The table lists the surface energy and work function of 11 films that contain copper, calculated with r2SCAN in GPAW 26.7.0.

```
crystal         crystal structure    film  surface energy (J/m²)  work function (eV)
CuBiSeO(100)               P4/nmm   5.8 Å                   0.60                4.00
MgAl2Cu(001)                 Cmcm   7.0 Å                   1.55                4.04
TiCu2(001)                   Cmcm   8.7 Å                   1.76                4.61
TaAlCu2(110)               P4/mmm   4.0 Å                   1.82                4.28
NiCuSb2(10-10)              P-3m1  14.0 Å                   0.73                4.59
BaCu2As2(101)              I4/mmm  11.8 Å                   0.66                4.48
Al3Cu(111)             Cu3Au type   9.0 Å                   0.78                4.00
Cu2GeTeS2(100)               Imm2   5.9 Å                   0.41                5.40
CuAg(001)                  P2_1/m  12.0 Å                   1.20                4.34
Mg2Cu(010)                   Fddd   6.7 Å                   1.11                3.76
CuPt2W(110)                P4/mmm   7.8 Å                   2.49                4.98
```

Cu2GeTeS2(100) has the largest work function in the table (5.40 eV), and Mg2Cu(010) has the smallest work function (3.76 eV). Work function varies independently of surface energy across the listed crystals, as far as the table shows. The 3 crystals that contain aluminium have a mean work function of 4.11 eV, against 4.52 eV for the remainder.